The following table contains calculated densities of states near the Fermi level for 8 crystals that contain bromine. The calculations were done with LDA in FLEUR. Prior to these calculations, the crystal structures were relaxed with PBE+D3(BJ). Unlike the other columns, the mean atomic mass was not calculated but obtained from the formula.

| crystal | mean atomic mass (u) | DOS within 0.2 eV of the Fermi level (states/eV per atom) |
|---|---|---|
| LaBr2 (P6_3/mmc) | 100 | 1.46 |
| WPBr (P-6m2) | 98 | 0.81 |
| HgBr (I4_1/amd) | 140 | 0.64 |
| ZrTiBr2 (P3m1) | 75 | 0.61 |
| NbBi2SbBr2 (P-6m2) | 132 | 0.51 |
| AlAuBrN (R3m) | 79 | 0.45 |
| ZrTiAs2Br2 (P2/m) | 75 | 0.42 |
| Hg2AsBr (R3m) | 139 | 0.15 |

In this set, the density of states near the Fermi level is highest for LaBr2 and lowest for Hg2AsBr. The mean atomic masses show no clear dependence on the densities of states near the Fermi level in this table.